## Crystals of three elements and their elastic constant C33, maximum zone-centre phonon frequency without LO shift and elastic constant C11

Each row is one of 14 crystals of three elements, and the columns give its elastic constant C33, maximum zone-centre phonon frequency without LO shift and elastic constant C11 as calculated with rVV10 using the unnamed code.

```
crystal   structure  C33 (GPa)  max. phonon at Γ, no LO shift (cm⁻¹)  C11 (GPa)
HgGe2Br6      P-3m1       27.8                                200.58      42.03
Au5HCl4      I4/mmm       77.7                                210.87      21.23
TaWTe4        P-6m2       49.0                                220.51     108.48
Sn3TeSe8       R-3m       31.5                                222.12      80.11
Sc4GeTe7      P-3m1       49.5                                236.36      71.68
Ti3WTe8       P-6m2       47.9                                263.73      88.80
TiMo3Se8      P-6m2       54.0                                322.83     146.85
TiGaCl6          R3       28.4                                323.13      51.92
ZrNb3S8       P-3m1       53.9                                362.42     148.83
HfMoS4        P-6m2       51.6                                406.19     159.95
Co3IrSi4         R3      372.7                                414.50     332.36
WMoS4         P-6m2       57.0                                444.08     216.36
MgSn3O4        P4mm       21.0                                594.22      98.11
B6AsN5          R32       31.6                               1419.10     669.52
```

In most cases a crystal with a higher elastic constant C11 than another also has a higher maximum zone-centre phonon frequency without LO shift. An exception is TaWTe4: its elastic constant C11 is higher than that of TiGaCl6 (108.48 GPa against 51.92 GPa), yet its maximum zone-centre phonon frequency without LO shift is lower (220.51 cm⁻¹ against 323.13 cm⁻¹). ZrNb3S8 is another exception: its elastic constant C11 is higher than that of MgSn3O4 (148.83 GPa against 98.11 GPa), yet its maximum zone-centre phonon frequency without LO shift is lower (362.42 cm⁻¹ against 594.22 cm⁻¹). The maximum zone-centre phonon frequency without LO shift ranges from 200.58 cm⁻¹ for HgGe2Br6 up to 1419.10 cm⁻¹ for B6AsN5.